# Computed band gaps of crystals of space group Cc

The following 8 crystals of space group Cc were calculated with PBEsol. The program was VASP 6.6.1. The table shows their band gaps. One column differs in kind. The mean atomic mass follows from the formula and is not a calculated result.

| crystal | mean atomic mass (u) | band gap (eV) |
|---|---|---|
| Mg2CdS3 | 43 | 2.454 |
| Ba2TiOF6 | 45 | 3.949 |
| Na2In2GeS6 | 49 | 2.255 |
| ZrSnTeSeS2 | 80 | 0.000 |
| In2Se3 | 93 | 0.901 |
| TaCu3As2I2 | 97 | 0.431 |
| BaAsBr | 97 | 0.000 |
| In2AuSb3 | 132 | 0.000 |

An inverse trend is visible. Crystals with a higher mean atomic mass mostly show a smaller band gap. Not every pair follows this. TaCu3As2I2 has a mean atomic mass of 97 u, and ZrSnTeSeS2 one of 80 u. The band gap of TaCu3As2I2 is larger, however, at 0.431 eV compared with 0.000 eV.